For 15 crystals of four elements, the table gives the formation energy and minimum direct gap as calculated with PBEsol using GPAW 26.7.0. The mean atomic mass is not a calculated result but follows from the formula.

| crystal | structure | formation energy (eV/atom) | mean atomic mass (u) | minimum direct gap (eV) |
|---|---|---|---|---|
| Al3B3AsN5 | Cm | -0.66 | 22 | 1.09 |
| CaZrAl2O6 | R32 | -3.13 | 28 | 3.70 |
| SiGe2SnO8 | Cmm2 | -1.94 | 35 | 1.72 |
| CsRbNiF6 | F-43m | -2.22 | 43 | 1.82 |
| Al5InAs3P3 | Cm | -0.44 | 47 | 1.57 |
| Sr2ZrSnO6 | Pmm2 | -2.83 | 48 | 2.98 |
| Ba2YTaF12 | C222 | -3.74 | 48 | 4.80 |
| Sr3HfSn2O9 | P4/mmm | -2.65 | 55 | 2.32 |
| LuScTa2O8 | P2 | -3.25 | 59 | 4.05 |
| SrZnAsF | P4/nmm | -1.90 | 62 | 0.68 |
| Ba3ZrHf2O9 | P4/mmm | -3.40 | 67 | 3.46 |
| InBSbP | P3m1 | 0.14 | 70 | 0.49 |
| Ba2TaBiO6 | Fm-3m | -2.57 | 76 | 2.48 |
| Si3Ge5SnPb | P1 | 0.09 | 77 | 0.26 |
| VTlGeC | R3m | 0.94 | 85 | 0.71 |

A larger minimum direct gap mostly goes with a lower formation energy. Al5InAs3P3 runs against this: its minimum direct gap is larger than that of SrZnAsF (1.57 eV against 0.68 eV), yet its formation energy is higher (-0.44 eV/atom against -1.90 eV/atom). Likewise, VTlGeC does not follow the tendency relative to Si3Ge5SnPb. Its minimum direct gap is larger (0.71 eV against 0.26 eV), and its formation energy is nevertheless higher (0.94 eV/atom against 0.09 eV/atom). The minimum direct gap ranges from 0.26 eV for Si3Ge5SnPb to 4.80 eV for Ba2YTaF12.

Calculations of this kind do not show whether all of these crystals can be made, and some exist only on paper.